## Crystals that contain bismuth: computed density, Debye temperature, Poisson's ratio and elastic constant C12

This memo covers 8 crystals that contain bismuth. For each one the table gives density, Debye temperature, Poisson's ratio and elastic constant C12, as calculated with MACE-MPA-0 in MACE.

```
crystal             density (g/cm³)  elastic Debye temperature (K)  Poisson's ratio  C12 (GPa)
LiSn2BiO6 (P4/mmm)            6.807                          439.9            0.305      76.48
Sc3BBi (Pm-3m)                5.750                          354.3            0.194      29.99
LuIn2BiO6 (P-3m1)             7.975                          346.5            0.338     124.52
LaIn2BiO6 (P-3m1)             7.043                          337.2            0.340     100.32
Ca3BiN (Pm-3m)                4.783                          327.7            0.195      28.86
Lu2BiSb (R-3m)                9.742                          197.3            0.264      32.50
RbBiTe2 (P6_3/mmc)            5.705                          138.1            0.262      14.46
InBi (wurtzite)               6.841                          131.4            0.336      26.66
```

Sorting by Poisson's ratio mostly sorts by density as well: crystals with a higher Poisson's ratio generally show a higher density. The trend breaks for LaIn2BiO6 and Lu2BiSb. With 0.340 against 0.264, the Poisson's ratio of LaIn2BiO6 is higher, while its density of 7.043 g/cm³ is lower than the 9.742 g/cm³ of Lu2BiSb.